The table below lists the mean nearest-neighbour distance and minimum direct gap of 9 crystals of three elements, calculated with optB86b-vdW in VASP. The mean atomic mass is not a result of the calculations. It follows directly from the chemical formula.

| crystal | mean nearest-neighbour distance (Å) | minimum direct gap (eV) | mean atomic mass (u) |
|---|---|---|---|
| Bi4Te3Se3 (C2) | 2.87 | 0.5 | 145.6 |
| K2PdS2 (Immm) | 2.72 | 1.6 | 49.7 |
| MgGeAs2 (I-42d) | 2.51 | 0.6 | 61.7 |
| Na3ClO (Pm-3m) | 2.43 | 2.2 | 24.1 |
| HfSn3O8 (Cmmm) | 2.19 | 1.0 | 55.2 |
| SrTiO3 (cubic perovskite) | 2.12 | 2.2 | 36.7 |
| Al2CS (R3m) | 2.04 | 1.8 | 24.5 |
| GaInN2 (R3m) | 2.00 | 0.1 | 53.1 |
| H10C15O2 (P-1) | 1.16 | 1.7 | 8.2 |

There is a general tendency for the mean atomic mass to fall as the minimum direct gap rises: a larger minimum direct gap mostly goes with a lower mean atomic mass. SrTiO3 and H10C15O2 go against this tendency. The minimum direct gap is larger for SrTiO3 (2.2 eV) than for H10C15O2 (1.7 eV), whereas the mean atomic mass of SrTiO3, 36.7 u, is higher than that of H10C15O2, 8.2 u. Of the crystals in the table, 4 contain oxygen. Their mean minimum direct gap is 1.8 eV, whereas that of the rest is 0.9 eV.